Lattice parameter b, formation energy and lattice parameter c of crystals of space group P2_1/m that contain silicon

Let's start with the table. It has 8 crystals of space group P2_1/m that contain silicon, and the lattice parameter b, formation energy and lattice parameter c for each come from calculations with PBEsol in SIESTA.

| crystal | b (Å) | formation energy (eV/atom) | c (Å) |
|---|---|---|---|
| ZrTiSi2 | 3.6994 | -0.92 | 6.75 |
| HfTiCo2Si2 | 3.7454 | -0.91 | 6.93 |
| TiNbCo2Si2 | 3.6527 | -0.85 | 6.90 |
| ZrTiSiGe | 3.7128 | -0.84 | 7.32 |
| TiVCo2Si2 | 3.6161 | -0.78 | 6.79 |
| PdPtSi2 | 3.5326 | -0.66 | 6.02 |
| NiPdSi2 | 3.3841 | -0.56 | 5.84 |
| Ni2SiGe | 3.4067 | -0.45 | 5.67 |

The lattice parameter c spans from 5.67 Å for Ni2SiGe up to 7.32 Å for ZrTiSiGe. A crystal with a larger lattice parameter b here usually also has a larger lattice parameter c, though it isn't a strict rule. Not every crystal fits, though. ZrTiSi2 has a lattice parameter b of 3.6994 Å against 3.6527 Å for TiNbCo2Si2, but its lattice parameter c, at 6.75 Å, is smaller than the 6.90 Å of TiNbCo2Si2. The 5 crystals that contain titanium have a mean lattice parameter c of 6.94 Å, and the rest have one of 5.84 Å.

Calculations of this kind do not show whether all of these crystals can be made, and some of them exist only on paper.